We used VASP 6.6.1 with PBE to calculate the volume per atom and density of 10 crystals that contain beryllium, and the table summarizes what came out. The mean atomic mass needs no calculation, as it follows from the formula alone.

| crystal | structure | volume per atom (Å³) | mean atomic mass (u) | density (g/cm³) |
|---|---|---|---|---|
| BeH4 | P4/mmm | 6.13 | 2.6 | 0.707 |
| BeS2 | P4mm | 21.98 | 24.4 | 1.842 |
| Mg2BeS3 | P6mm | 29.90 | 25.6 | 1.424 |
| Be3CdS4 | C2 | 16.92 | 33.5 | 3.284 |
| ZnBe4Te | P3 | 14.70 | 38.2 | 4.312 |
| Be2Cd | rutile | 17.06 | 43.5 | 4.232 |
| Be3Hg | Cu3Au type | 11.68 | 56.9 | 8.090 |
| Be2PtF | R-3m | 10.58 | 58.0 | 9.107 |
| Be3IrTe4 | P-43m | 21.45 | 91.2 | 7.061 |
| BeBi3 | P6_3/mmc | 30.24 | 159.0 | 8.730 |

On the whole, crystals with a higher density also tend to have a higher mean atomic mass, although the trend is not without exceptions. BeS2 and Mg2BeS3 run against this tendency. Although the density of BeS2 is higher, 1.842 g/cm³ as against 1.424 g/cm³, its mean atomic mass (24.4 u) is lower than that of Mg2BeS3 (25.6 u). Mg2BeS3 has heavier atoms than BeS2, yet it is less dense. The reason is the volume per atom, 29.90 Å³ for Mg2BeS3 against 21.98 Å³ for BeS2, because density is the mean atomic mass divided by that volume. For the 3 crystals that contain sulfur, the mean density comes to 2.183 g/cm³, and for the rest it comes to 6.034 g/cm³.